This brief covers 6 films with (11-20) faces. For each, it gives mean nearest-neighbour distance, band gap, electron affinity and ionisation energy. The values come from PBEsol calculations run in VASP.

| crystal | crystal structure | film | mean nearest-neighbour distance (Å) | band gap (eV) | electron affinity (eV) | ionisation energy (eV) |
|---|---|---|---|---|---|---|
| ScInN2(11-20) | R-3m | 8.1 Å | 2.173 | 0.000 | 3.9 | 4.0 |
| Al3In2SbAs4(11-20) | R3m | 8.4 Å | 2.503 | 1.002 | 4.1 | 5.1 |
| Ga2In3As2P3(11-20) | R3m | 4.1 Å | 2.408 | 1.648 | 3.7 | 5.3 |
| Al2GaInP4(11-20) | P3m1 | 7.8 Å | 2.350 | 1.785 | 3.9 | 5.6 |
| LaYO3(11-20) | P-3m1 | 3.8 Å | 2.162 | 2.858 | 1.5 | 4.4 |
| BeO(11-20) | wurtzite | 8.1 Å | 1.587 | 6.051 | 1.3 | 7.4 |

The trend is positive. A higher ionisation energy usually comes with a larger band gap. Not every pair fits. For Ga2In3As2P3(11-20), the ionisation energy is 5.3 eV, higher than the 4.4 eV of LaYO3(11-20). Its band gap of 1.648 eV is smaller than the 2.858 eV of LaYO3(11-20).